## Computed Young's modulus, maximum zone-centre phonon frequency without LO shift, elastic constant C44 and minimum optical phonon frequency for crystals that contain oxygen

For this sheet I ran MACE-MPA-0 calculations in MACE on 13 crystals that contain oxygen. The table gives the resulting Young's modulus, maximum zone-centre phonon frequency without LO shift, elastic constant C44 and minimum optical phonon frequency.

| crystal | structure | Young's modulus (GPa) | max. phonon at Γ, no LO shift (cm⁻¹) | C44 (GPa) | min. optical phonon at Γ (cm⁻¹) |
|---|---|---|---|---|---|
| Ba2CaHf3O9 | P4/mmm | 225.94 | 829 | 72 | -131 |
| K2TaRuO6 | Fm-3m | 218.94 | 810 | 69 | 140 |
| Sr2SbPO6 | Fm-3m | 94.67 | 746 | 27 | -125 |
| Ba2HfTiO6 | P4/mmm | 247.30 | 697 | 102 | -286 |
| Ba2CeSnO6 | P4/mmm | 154.74 | 652 | 54 | -58 |
| Ba2NbCoO6 | P4/mmm | 150.86 | 573 | 69 | -129 |
| NbV2O6 | P-3m1 | 203.71 | 562 | 123 | 98 |
| MgZn4O5 | I-4 | 114.30 | 507 | 66 | 127 |
| SiPbO3 | cubic perovskite | 180.84 | 489 | 167 | -129 |
| Zn2CuO3 | P3m1 | 79.73 | 461 | 22 | 60 |
| Ca2CuSbO4 | P4/mmm | 97.64 | 411 | 11 | -150 |
| La2O3 | P-3m1 | 90.81 | 408 | 56 | 91 |
| La4MgP4O | P-43m | 89.49 | 396 | 57 | 50 |

In most cases, the crystal with the higher elastic constant C44 also has the higher Young's modulus. The tendency does not hold for SiPbO3 and Ba2CaHf3O9: although the elastic constant C44 of SiPbO3 (167 GPa) is higher than that of Ba2CaHf3O9 (72 GPa), the Young's modulus of SiPbO3 (180.84 GPa) is lower than that of Ba2CaHf3O9 (225.94 GPa). Among these crystals, the elastic constant C44 of SiPbO3 is highest, at 167 GPa, while that of Ca2CuSbO4 is lowest, at 11 GPa.

Where the table gives a negative phonon frequency, the frequency is in fact imaginary. I take this to mean that the structure cannot be stable in this form. Calculations of this kind do not show whether all of these crystals can be made, and some exist only on paper.